Listed below are 7 crystals that contain niobium with their shear modulus and elastic constant C44. These are calculated values, obtained with MACE-MPA-0 in MACE. The mean atomic mass in the table is not a result of the calculations. It follows directly from the formula.

| crystal | structure | shear modulus (GPa) | mean atomic mass (u) | C44 (GPa) |
|---|---|---|---|---|
| Zr4Nb2CN5 | P-3m1 | 155.3 | 53 | 134 |
| NbVN2 | P-3m1 | 142.5 | 43 | 126 |
| NbAlWC | P6_3mc | 97.0 | 79 | 120 |
| Nb3W2Mo | P3m1 | 80.0 | 124 | 112 |
| Ba2NbGaO6 | P4/mmm | 80.2 | 53 | 87 |
| NbO2 | I4_1/a | 68.3 | 42 | 71 |
| LaNbSi2O8 | I-4m2 | 54.7 | 35 | 44 |

The shear modulus ranges from 54.7 GPa for LaNbSi2O8 to 155.3 GPa for Zr4Nb2CN5. The shear modulus and the elastic constant C44 tend to rise together: crystals with a higher shear modulus mostly show a higher elastic constant C44. For Ba2NbGaO6 and Nb3W2Mo the tendency is reversed. The shear modulus is 80.2 GPa for Ba2NbGaO6 and 80.0 GPa for Nb3W2Mo, while the elastic constant C44 is 87 GPa and 112 GPa, so that the elastic constant C44 of Ba2NbGaO6 is lower despite its higher shear modulus. Of the crystals in the table, 3 contain oxygen. Their mean shear modulus is 67.7 GPa, while that of the others is 118.7 GPa.